## Minimum direct gap and effective electron mass of crystals of space group P2_1/m

Calculations with r2SCAN, run in GPAW 26.7.0, supplied the minimum direct gap and effective electron mass of the 12 crystals of space group P2_1/m collected in the table below.

<table>
<tr><th>crystal</th><th>minimum direct gap (eV)</th><th>electron mass (mₑ)</th></tr>
<tr><td>SiGe</td><td>0.87</td><td>0.3</td></tr>
<tr><td>Ag3SnP7</td><td>0.87</td><td>0.4</td></tr>
<tr><td>HfTiS4</td><td>0.90</td><td>0.5</td></tr>
<tr><td>ZrHfSe4</td><td>1.01</td><td>0.4</td></tr>
<tr><td>Si2PbN4</td><td>1.37</td><td>0.4</td></tr>
<tr><td>Si2SnN4</td><td>2.88</td><td>0.4</td></tr>
<tr><td>SnSO3</td><td>3.29</td><td>0.7</td></tr>
<tr><td>Y2O3</td><td>3.35</td><td>1.0</td></tr>
<tr><td>PbSO3</td><td>3.71</td><td>0.7</td></tr>
<tr><td>LaLuO3</td><td>4.45</td><td>1.3</td></tr>
<tr><td>Na2ScPCO7</td><td>5.03</td><td>4.6</td></tr>
<tr><td>Na2H3CO4F</td><td>5.98</td><td>0.6</td></tr>
</table>

- Broadly speaking, a larger minimum direct gap goes hand in hand with a larger effective electron mass in this table.
- Not every crystal follows suit. Although Na2H3CO4F exceeds Y2O3 in minimum direct gap, with 5.98 eV against 3.35 eV, its effective electron mass of 0.6 mₑ is smaller than that of Y2O3, which is 1.0 mₑ.
- Another counterexample comes from Si2SnN4 and HfTiS4. Although Si2SnN4 has a larger minimum direct gap (2.88 eV versus 0.90 eV), its effective electron mass is smaller than that of HfTiS4, at 0.4 mₑ against 0.5 mₑ.
- Among the 6 entries that contain oxygen, the mean minimum direct gap is 4.30 eV, while for the others it is 1.32 eV.